Listed in the table are the distance to the site's neighbours and change in volume per atom of 7 point defects in crystals that contain copper, computed with LDA using the VASP code.

```
crystal    crystal structure                     defect  mean distance to neighbours (Å)  change in volume (%)
Cu3Pd2                P4/mmm                   16.7% Au                           2.7591                   4.6
Mg2Cu3Ag                R-3m                   8.33% Au                           2.6003                   2.0
LiBeCuIr               F-43m                     25% Ni                           2.3412                  −1.5
KCuF3       cubic perovskite                     25% Au                           2.1430                   8.2
CuCl                    Pa-3  O-doped, cell of 32 atoms                           1.9149                  −2.4
CuO                 wurtzite                     25% Ga                           1.8851                   5.9
ScInCu2O4              P-3m1                    6.25% N                           1.7671                   0.1
```

Of all the crystals in the table, Cu3Pd2 with 16.7% Au has the largest distance to the site's neighbours, at 2.7591 Å, and ScInCu2O4 with 6.25% N the smallest distance to the site's neighbours, at 1.7671 Å. If you compare the change in volume per atom with the distance to the site's neighbours crystal by crystal, no clear trend appears. The distance to the site's neighbours of O-doped CuCl, 1.9149 Å, is close to the 1.8851 Å of CuO with 25% Ga, but the two crystals are clearly apart in change in volume per atom, with −2.4 % and 5.9 %.